### Crystals of space group R3m: calculated mean nearest-neighbour distance and density

Using GPAW, I obtained the mean nearest-neighbour distance and density of 16 crystals of space group R3m at the PBE level. These calculated values are listed in the table.

| crystal | mean nearest-neighbour distance (Å) | density (g/cm³) |
|---|---|---|
| BaSnO2 | 2.2685 | 5.5 |
| AlInBi2 | 2.8265 | 6.4 |
| Li2Cd4AuPt | 2.7791 | 9.7 |
| GaAuTe2 | 2.6943 | 6.8 |
| LiBiTe2 | 2.8621 | 5.0 |
| CdPbTeSe | 3.0000 | 7.5 |
| AlMo4Se8 | 2.4536 | 6.4 |
| CdSnBiP | 2.6464 | 6.1 |
| Si2GeN4 | 1.8644 | 4.8 |
| RbAgIBr | 3.1429 | 4.6 |
| ZrNbSiGe | 2.6165 | 6.3 |
| GaCuAsBr | 2.4252 | 4.9 |
| BaPbTeSe | 3.2519 | 6.3 |
| Ge2SnPb | 2.7131 | 6.2 |
| Ru4GeC3 | 2.0062 | 8.2 |
| GeSb7 | 2.8523 | 6.3 |

The calculated mean nearest-neighbour distance is smallest for Si2GeN4, with 1.8644 Å, and largest for BaPbTeSe, with 3.2519 Å. The densities and mean nearest-neighbour distances in the table do not vary together in any evident manner. The crystals AlInBi2 and Li2Cd4AuPt have nearly the same mean nearest-neighbour distance, 2.8265 Å and 2.7791 Å, yet their densities differ clearly, 6.4 g/cm³ against 9.7 g/cm³.